**Table of surface energy and density of states near the Fermi level, films that contain palladium**

The table lists 14 films that contain palladium with their surface energy and density of states near the Fermi level, calculated with PBEsol in Quantum ESPRESSO.

| crystal | crystal structure | film | surface energy (J/m²) | DOS within 0.2 eV of the Fermi level (states/eV per atom) |
|---|---|---|---|---|
| NiPdSi4(11-20) | R-3m | 7.9 Å | 1.08 | 0.29 |
| ZnAlPd4(100) | Pmn2_1 | 8.1 Å | 1.77 | 0.38 |
| NiPdSiGe(100) | Pmn2_1 | 5.2 Å | 1.57 | 0.44 |
| PdGe(001) | Pnma | 6.2 Å | 1.44 | 0.54 |
| PdTeSe(11-20) | P3m1 | 7.8 Å | 0.84 | 0.55 |
| PdPtSnSb(11-20) | P3m1 | 8.2 Å | 1.09 | 0.56 |
| CrCo2Pd3O6(010) | C2/m | 8.5 Å | 1.60 | 0.64 |
| AuPd(11-20) | R-3m | 7.1 Å | 1.65 | 0.77 |
| PdIrGe(100) | P4/nmm | 3.8 Å | 1.70 | 0.90 |
| Ti2Pd3(001) | Cmcm | 6.8 Å | 1.78 | 0.96 |
| CoPd(10-10) | R-3m | 6.1 Å | 2.00 | 1.20 |
| NiPd(11-20) | WC type | 6.6 Å | 1.97 | 1.63 |
| PdPt(11-20) | R-3m | 6.9 Å | 2.18 | 1.81 |
| Ni2Pd(001) | C2/c | 4.2 Å | 1.94 | 1.89 |

As a rule, the surface energy rises with the density of states near the Fermi level in this table. An exception is PdPtSnSb(11-20): its density of states near the Fermi level is higher than that of ZnAlPd4(100) (0.56 states/eV per atom against 0.38 states/eV per atom), yet its surface energy is lower (1.09 J/m² against 1.77 J/m²). The tendency is also not followed by PdTeSe(11-20) when compared with NiPdSiGe(100). Although a higher density of states near the Fermi level is recorded for PdTeSe(11-20) (0.55 states/eV per atom, against 0.44 states/eV per atom for NiPdSiGe(100)), its surface energy of 0.84 J/m² is lower than that of NiPdSiGe(100), which is 1.57 J/m².